The volume per atom and density given here for 19 crystals of space group Pm-3m came from LDA calculations run in VASP. No calculation was needed for the mean atomic mass, which followed from the formula.

| crystal | volume per atom (Å³) | density (g/cm³) | mean atomic mass (u) |
|---|---|---|---|
| AlH4 | 7.45 | 1.38 | 6.2 |
| CaB6 | 9.77 | 2.55 | 15.0 |
| LaB6 | 9.84 | 4.91 | 29.1 |
| MgNi3C | 10.39 | 6.79 | 42.5 |
| Li3ClO | 10.67 | 2.25 | 14.5 |
| Hf3TaN4 | 10.89 | 14.72 | 96.6 |
| Co | 11.39 | 8.59 | 58.9 |
| Ni | 11.53 | 8.45 | 58.7 |
| Mg3SiO | 14.20 | 2.74 | 23.4 |
| Ru | 15.02 | 11.17 | 101.1 |
| Tc | 15.42 | 10.45 | 97.0 |
| Li3SCl | 17.96 | 1.63 | 17.7 |
| Ge | 18.57 | 6.50 | 72.6 |
| Cd | 23.44 | 7.96 | 112.4 |
| Hg | 24.29 | 13.71 | 200.6 |
| Sr3SnO | 25.49 | 5.18 | 79.5 |
| Pb4TeS3 | 27.00 | 8.09 | 131.6 |
| La | 31.39 | 7.35 | 138.9 |
| Ca3PbN | 37.16 | 3.05 | 68.3 |

A higher density tended to go with a higher mean atomic mass in this table. An example that did not follow was Hf3TaN4 against La. The density was 14.72 g/cm³ for Hf3TaN4 and 7.35 g/cm³ for La, yet the mean atomic mass of Hf3TaN4 (96.6 u) was lower than that of La (138.9 u). Although the atoms of La are heavier than those of Hf3TaN4, La has the lower density. This is because its volume per atom, 31.39 Å³, exceeds that of Hf3TaN4, 10.89 Å³, by enough to outweigh the greater mass. The highest density in the table belonged to Hf3TaN4 (14.72 g/cm³), the lowest to AlH4 (1.38 g/cm³).